Here are 15 point defects in crystals that contain tungsten, and for each one we've got the change in volume per atom, maximum gap near the Fermi level and distance to the site's neighbours, computed with PBE+D3(BJ) using VASP.

```
crystal     crystal structure                                                               defect  change in volume (%)  max. gap near the Fermi level (eV)  mean distance to neighbours (Å)
WMo3Se4S4                 R3m                                            P-doped, cell of 24 atoms                 −2.10                                0.44                           2.4151
WTeSe                  P6_3mc                                           Sb-doped, cell of 24 atoms                  0.46                                0.45                           2.7176
W3MoSe2S6                  Pm                                           Br-doped, cell of 24 atoms                  1.43                                0.46                           2.6566
W2SeS3                   P3m1                                                              8.33% P                 −0.60                                0.46                           2.4057
WMo3Se5S3                P3m1                                           Sb-doped, cell of 36 atoms                  0.98                                0.50                           2.7263
W2Mo2Se3S5               P3m1                                           Nb-doped, cell of 36 atoms                  0.19                                0.50                           2.4505
WMoSe2S2                 P3m1  I-doped, +1.5% biaxial strain in the (0001) plane, cell of 24 atoms                  1.69                                0.55                           2.7643
W4Se7S                   P3m1                                           Br-doped, cell of 36 atoms                 −0.29                                0.55                           2.6256
W4SeS7                     Cm                                                              7.14% P                 −0.83                                0.57                           2.4207
WMo2Se3S3                  Cm                                           Br-doped, cell of 27 atoms                  0.03                                0.61                           2.6055
W4Se5S3                  P3m1                                           Ta-doped, cell of 36 atoms                  0.41                                0.64                           2.5569
WMoS4                   P-6m2    V-doped, −1% biaxial strain in the (0001) plane, cell of 24 atoms                 −1.54                                0.71                           2.3351
W2Se3S                 Pmn2_1                                                             8.33% Sb                  0.92                                0.73                           2.7544
WMoSe4                  P-6m2                                           Te-doped, cell of 24 atoms                  1.57                                0.76                           2.6959
WS2                  P6_3/mmc                                           Te-doped, cell of 24 atoms                  2.97                                0.81                           2.7027
```

The range of change in volume per atom runs from −2.10 % for P-doped WMo3Se4S4 up to 2.97 % for Te-doped WS2. There's a general trend here: the larger the change in volume per atom, the larger the distance to the site's neighbours, more or less. Br-doped W3MoSe2S6 and Sb-doped WTeSe don't follow the trend. The change in volume per atom of Br-doped W3MoSe2S6 is 1.43 %, that of Sb-doped WTeSe 0.46 %, yet Br-doped W3MoSe2S6 has the smaller distance to the site's neighbours: 2.6566 Å against 2.7176 Å.